**Table of formation energy, density and lattice parameter a for crystals of space group P3m1 that contain carbon**

Here we look at 9 crystals of space group P3m1 that contain carbon. The table shows their formation energy, density and lattice parameter a. We calculated these values with PBEsol, using VASP. Note the mean atomic mass in the table. It depends only on the formula and is not a calculation result.

```
crystal      formation energy (eV/atom)  density (g/cm³)  mean atomic mass (u)   a (Å)
Si3Sn2C                          0.6106              4.4                    56  3.8474
Si3Sn4C9                         0.9341              5.4                    42  3.1525
PtSi5SnC5                        0.0083              5.8                    43  3.1637
Ti2MnCN2                        -1.1720              5.9                    32  2.9659
Ti3Mo3Si2C4                     -0.5452              6.4                    45  3.0401
Nb2VCN2                         -0.9704              7.6                    46  2.9046
Hf5NbAl2C4                      -0.8323             10.3                    91  3.2372
HfMo2CN2                        -0.6780             10.8                    68  3.0712
Ta2V2CN                         -0.7672             11.3                    82  2.9967
```

The lattice parameter a is largest for Si3Sn2C. Its value is 3.8474 Å. The lattice parameter a is smallest for Nb2VCN2. Its value is 2.9046 Å. The lattice parameter a and the formation energy tend to move together. Where the lattice parameter a is larger, the formation energy is usually higher too. A few crystals may not follow this. The trend has exceptions, and Hf5NbAl2C4 and Ti3Mo3Si2C4 are one example. Hf5NbAl2C4 has a larger lattice parameter a than Ti3Mo3Si2C4 (3.2372 Å versus 3.0401 Å). Still, the formation energy of Hf5NbAl2C4 is lower (-0.8323 eV/atom versus -0.5452 eV/atom). The table contains 3 crystals that contain tin. For these, the mean lattice parameter a comes to 3.3879 Å. For all others it comes to 3.0360 Å.